Using GPAW 26.7.0 with GLLB-SC, the minimum direct gaps were calculated for 18 crystals of three elements. The table shows the results. Before these calculations, the structures had been relaxed with another method, rev-vdW-DF2. Unlike the other columns, the mean atomic mass is not calculated but taken from the formula.

| crystal | structure | mean atomic mass (u) | minimum direct gap (eV) |
|---|---|---|---|
| W2Te3Se | C2/m | 138.24 | 1.35 |
| HgPbS2 | P3m1 | 117.98 | 1.75 |
| SnPb3S4 | P4mm | 108.57 | 1.51 |
| GePb7O8 | Cm | 103.19 | 2.38 |
| MoTeSe | P3m1 | 100.84 | 0.77 |
| SnPb2O3 | P2_1/m | 96.85 | 2.77 |
| ZnSnSe2 | R3m | 85.51 | 1.31 |
| SnPbCl4 | C2/m | 77.95 | 4.57 |
| ZnPbO2 | P4mm | 76.14 | 3.64 |
| Sn2SeS3 | P3m1 | 68.76 | 1.78 |
| WMoS4 | P-6m2 | 68.01 | 1.82 |
| ZnPb2F6 | Immm | 65.97 | 6.76 |
| BaGeCl4 | P4/nmm | 58.63 | 4.57 |
| BaSnF4 | P4/nmm | 55.34 | 5.75 |
| WMoO6 | P2_1/m | 46.97 | 3.53 |
| ZnSn2F6 | Immm | 46.31 | 5.46 |
| B6PN5 | R32 | 13.82 | 3.47 |
| B8PN7 | Fmm2 | 13.47 | 4.15 |

For the minimum direct gap, the extremes are ZnPb2F6 at 6.76 eV and MoTeSe at 0.77 eV. On the whole, the minimum direct gap is smaller where the mean atomic mass is higher. Against this tendency, ZnPb2F6 has a higher mean atomic mass than B6PN5 (65.97 u against 13.82 u) and still a larger minimum direct gap (6.76 eV against 3.47 eV). Grouping the crystals helps here: the 3 that contain fluorine have a mean minimum direct gap of 5.99 eV, the rest a mean of 2.62 eV.